VASP was used with r2SCAN for all entries. The table holds electron affinity, ionisation energy and minimum direct gap. It covers 9 sheets that contain oxygen.

| crystal | form | electron affinity (eV) | ionisation energy (eV) | minimum direct gap (eV) |
|---|---|---|---|---|
| ZrO2 | single layer | 3.2 | 8.2 | 5.269 |
| ZrHfO4 | single layer | 3.2 | 8.2 | 5.195 |
| SnPHO3 | single layer | 1.8 | 6.4 | 4.672 |
| BiClO | single layer | 4.6 | 7.7 | 3.894 |
| GeSnO4 | single layer | 5.2 | 8.8 | 3.759 |
| ZnH2O2 | single layer | 1.1 | 4.0 | 2.904 |
| PbO2 | single layer | 6.9 | 8.6 | 2.003 |
| Cs2O | single layer | 0.8 | 1.7 | 1.347 |
| Tl2O | turned 180°, Tl over Tl | 3.9 | 4.8 | 0.916 |

Among these crystals, GeSnO4 has the highest ionisation energy. Cs2O has the lowest one. The electron affinity tends to follow the ionisation energy. Crystals whose ionisation energy is higher mostly have an electron affinity that is larger. ZrO2 and BiClO break this trend. ZrO2 has the higher ionisation energy of the two, 8.2 eV against 7.7 eV. Yet its electron affinity is smaller: 3.2 eV against 4.6 eV.